For this exercise we computed the effective electron mass and band gap of 8 crystals of space group Imm2 with TPSS, using VASP, and collected the results in the following table. All calculations start from structures that were relaxed with r2SCAN in a previous step.

```
crystal    electron mass (mₑ)  band gap (eV)
Mg5SeS4                 0.251           3.18
Si2GeSnO8               0.307           2.92
CsRbO2                  0.609           2.18
Zn5SeS4                 0.164           2.01
Zn3TeSeS                0.122           1.27
Zn5Te4Se                0.099           1.24
Cd5Te4Se                0.071           0.74
Cd3TeSeS                0.082           0.70
```

On the whole, the band gap rises along with the effective electron mass: where the effective electron mass is larger, the band gap is usually larger too. Contrary to this tendency, CsRbO2 has a larger effective electron mass than Mg5SeS4 (0.609 mₑ against 0.251 mₑ), while its band gap is smaller (2.18 eV against 3.18 eV). The band gap is largest for Mg5SeS4, at 3.18 eV, and smallest for Cd3TeSeS, at 0.70 eV. Keep in mind that these calculations say nothing about whether every crystal here can be made, and some are known only on paper.